**Computed birefringence, density, bulk modulus and Young's modulus for crystals of space group R-3m**

Here are 18 crystals of space group R-3m. We calculated their birefringence, density, bulk modulus and Young's modulus with PBEsol, using VASP.

```json
[
  {"crystal": "ZnCdC2N4", "birefringence, extraordinary less ordinary index": 0.80, "density (g/cm³)": 4.54, "bulk modulus (GPa)": 108, "Young's modulus (GPa)": 66.7},
  {"crystal": "CaCN2", "birefringence, extraordinary less ordinary index": 0.51, "density (g/cm³)": 2.32, "bulk modulus (GPa)": 75, "Young's modulus (GPa)": 53.3},
  {"crystal": "InAlN2", "birefringence, extraordinary less ordinary index": 0.13, "density (g/cm³)": 6.76, "bulk modulus (GPa)": 215, "Young's modulus (GPa)": 334.1},
  {"crystal": "NaHF2", "birefringence, extraordinary less ordinary index": 0.07, "density (g/cm³)": 2.16, "bulk modulus (GPa)": 35, "Young's modulus (GPa)": 29.1},
  {"crystal": "Si5SnN8", "birefringence, extraordinary less ordinary index": 0.07, "density (g/cm³)": 4.84, "bulk modulus (GPa)": 274, "Young's modulus (GPa)": 504.1},
  {"crystal": "Sr2BN2Cl", "birefringence, extraordinary less ordinary index": 0.07, "density (g/cm³)": 3.41, "bulk modulus (GPa)": 51, "Young's modulus (GPa)": 46.8},
  {"crystal": "SrMgSe2", "birefringence, extraordinary less ordinary index": 0.03, "density (g/cm³)": 4.52, "bulk modulus (GPa)": 54, "Young's modulus (GPa)": 76.7},
  {"crystal": "KLuF4", "birefringence, extraordinary less ordinary index": 0.00, "density (g/cm³)": 5.40, "bulk modulus (GPa)": 61, "Young's modulus (GPa)": 82.2},
  {"crystal": "CaPbCl4", "birefringence, extraordinary less ordinary index": 0.00, "density (g/cm³)": 4.15, "bulk modulus (GPa)": 43, "Young's modulus (GPa)": 35.9},
  {"crystal": "K5ICl4", "birefringence, extraordinary less ordinary index": -0.01, "density (g/cm³)": 2.35, "bulk modulus (GPa)": 17, "Young's modulus (GPa)": 23.2},
  {"crystal": "CsNaI2O8", "birefringence, extraordinary less ordinary index": -0.02, "density (g/cm³)": 4.05, "bulk modulus (GPa)": 14, "Young's modulus (GPa)": 16.3},
  {"crystal": "Na2HCl", "birefringence, extraordinary less ordinary index": -0.04, "density (g/cm³)": 1.87, "bulk modulus (GPa)": 23, "Young's modulus (GPa)": 35.0},
  {"crystal": "YCuO2", "birefringence, extraordinary less ordinary index": -0.14, "density (g/cm³)": 5.08, "bulk modulus (GPa)": 128, "Young's modulus (GPa)": 97.5},
  {"crystal": "KYO2", "birefringence, extraordinary less ordinary index": -0.15, "density (g/cm³)": 4.22, "bulk modulus (GPa)": 88, "Young's modulus (GPa)": 134.6},
  {"crystal": "BaCaC2O6", "birefringence, extraordinary less ordinary index": -0.20, "density (g/cm³)": 3.56, "bulk modulus (GPa)": 65, "Young's modulus (GPa)": 56.0},
  {"crystal": "BaCdC2O6", "birefringence, extraordinary less ordinary index": -0.22, "density (g/cm³)": 4.54, "bulk modulus (GPa)": 73, "Young's modulus (GPa)": 60.5},
  {"crystal": "BaZnC2O6", "birefringence, extraordinary less ordinary index": -0.23, "density (g/cm³)": 4.42, "bulk modulus (GPa)": 85, "Young's modulus (GPa)": 74.5},
  {"crystal": "KLaTe2", "birefringence, extraordinary less ordinary index": -0.43, "density (g/cm³)": 4.77, "bulk modulus (GPa)": 27, "Young's modulus (GPa)": 38.8}
]
```

For the Young's modulus, the two ends are Si5SnN8 at 504.1 GPa and CsNaI2O8 at 16.3 GPa. Now compare the Young's modulus with the bulk modulus. A higher Young's modulus mostly comes with a higher bulk modulus. The trend isn't perfect. Compare SrMgSe2 with CaCN2. Young's modulus: 76.7 GPa and 53.3 GPa. Bulk modulus: 54 GPa and 75 GPa. So SrMgSe2 has the higher Young's modulus, but its bulk modulus is lower. Another exception is KLuF4 and ZnCdC2N4. Of the two, KLuF4 has the higher Young's modulus, 82.2 GPa to 66.7 GPa. Yet the bulk modulus of KLuF4 is lower, 61 GPa to 108 GPa. There are 5 crystals here that contain nitrogen. On average their Young's modulus is 201.0 GPa, against 58.5 GPa for the remaining ones. These results say nothing about whether the crystals can be made. Some of them have only been proposed on paper.